**Crystals that contain oxygen: volume per atom and band gap**

Here we have 14 crystals that contain oxygen, and for each one the table lists the volume per atom and band gap, which we calculated with PBE in GPAW.

```
crystal,structure,volume per atom (Å³),band gap (eV)
HfSi3O8,Fmm2,21.06,4.77
ZrSiO4,I4_1/a,10.06,4.17
Sr2HfO4,Pbam,15.22,3.47
Ba2HfTiO6,Amm2,14.33,2.86
NaLaHf2O6,Fm-3m,14.04,2.63
SrTi2PbO6,I4mm,12.92,2.02
HfTiO4,Pmmm,11.86,1.86
ZnSnO3,R3c,11.64,1.08
W2SiGeO8,Pmmm,10.37,0.00
Cd6B2C3O3,Pmm2,15.04,0.00
TaNbV2O8,Pmmm,11.24,0.00
WSeO2,P4/mmm,18.31,0.00
IrO2,rutile,10.83,0.00
K4BiPO5,Amm2,22.90,0.00
```

For volume per atom, the two ends are K4BiPO5 at 22.90 Å³ and ZrSiO4 at 10.06 Å³. For band gap and volume per atom, there's no clear pattern across the table.